### Formation energy and band gap of crystals of space group R-3

Below are formation energy and band gap for 18 crystals of space group R-3. The values were computed with PBEsol, using VASP 6.6.1. With PBEsol, calculated band gaps usually fall below measurement.

| crystal | formation energy (eV/atom) | band gap (eV) |
|---|---|---|
| Sb3Se8 | -0.05 | 0.00 |
| Mo6SbSe8 | -0.48 | 0.00 |
| SnPb6Se7 | -0.52 | 0.00 |
| MgCo4S6 | -0.57 | 0.00 |
| La3Rh2 | -0.60 | 0.00 |
| Co3TeO6 | -0.83 | 0.00 |
| Mn3TeO6 | -1.29 | 0.00 |
| MgRuO3 | -1.68 | 0.00 |
| NaSbO3 | -1.73 | 2.79 |
| LaCuC2O6 | -1.81 | 1.15 |
| AlIn3O6 | -1.97 | 1.67 |
| MgMnO3 | -2.24 | 1.84 |
| Sr2ScBiO6 | -2.54 | 2.15 |
| La2AlFeO6 | -2.94 | 0.00 |
| La2AlInO6 | -2.99 | 4.14 |
| La2TiZnO6 | -3.09 | 3.02 |
| LiNbF6 | -3.17 | 5.42 |
| Ba2Zr2Hf3O12 | -3.45 | 4.37 |

Formation energy ranges from -3.45 eV/atom for Ba2Zr2Hf3O12 to -0.05 eV/atom for Sb3Se8. The table shows a tendency toward a lower formation energy in crystals with a larger band gap. The tendency does not hold for NaSbO3 and La2AlFeO6. Although the band gap of NaSbO3 (2.79 eV) is larger than that of La2AlFeO6 (0.00 eV), its formation energy (-1.73 eV/atom) is higher than that of La2AlFeO6 (-2.94 eV/atom). Mean formation energy: -0.35 eV/atom for the 3 crystals that contain selenium, -2.06 eV/atom for the rest.